For 11 crystals of space group R3, the mean nearest-neighbour distance, density and maximum zone-centre phonon frequency without LO shift were calculated with MACE-MPA-0 using MACE. The results are tabulated below. The mean atomic masses were derived from the formulas alone.

| crystal | mean nearest-neighbour distance (Å) | density (g/cm³) | mean atomic mass (u) | max. phonon at Γ, no LO shift (cm⁻¹) |
|---|---|---|---|---|
| TaNbCu2O6 | 2.0115 | 7.2 | 50 | 771.74 |
| Ru4Si3Pb | 2.4552 | 9.6 | 87 | 394.58 |
| Li2TaVO6 | 1.8840 | 5.5 | 34 | 867.47 |
| ZnCdGePbO6 | 2.0111 | 7.5 | 55 | 566.49 |
| In4Ni3Pt | 2.6559 | 10.3 | 104 | 184.24 |
| Mn2FeSnO6 | 2.0206 | 5.5 | 38 | 539.41 |
| NaLiTa2S6 | 2.3942 | 4.6 | 58 | 456.00 |
| Sc2FeBiO6 | 2.0835 | 5.9 | 45 | 594.97 |
| Ti3VO6 | 2.0033 | 4.5 | 29 | 482.57 |
| TaNbH2O6 | 1.5864 | 6.6 | 37 | 1250.88 |
| LiAlSn2O6 | 1.9858 | 5.6 | 37 | 659.14 |

The maximum zone-centre phonon frequency without LO shift was highest for TaNbH2O6, with 1250.88 cm⁻¹, and lowest for In4Ni3Pt, with 184.24 cm⁻¹. In general, the mean nearest-neighbour distance was smaller where the maximum zone-centre phonon frequency without LO shift was higher. Against this, Sc2FeBiO6 had a higher maximum zone-centre phonon frequency without LO shift than Ti3VO6 (594.97 cm⁻¹ and 482.57 cm⁻¹), while its mean nearest-neighbour distance was larger (2.0835 Å and 2.0033 Å). The mean maximum zone-centre phonon frequency without LO shift was 716.58 cm⁻¹ for the 8 crystals that contain oxygen and 344.94 cm⁻¹ for all other entries.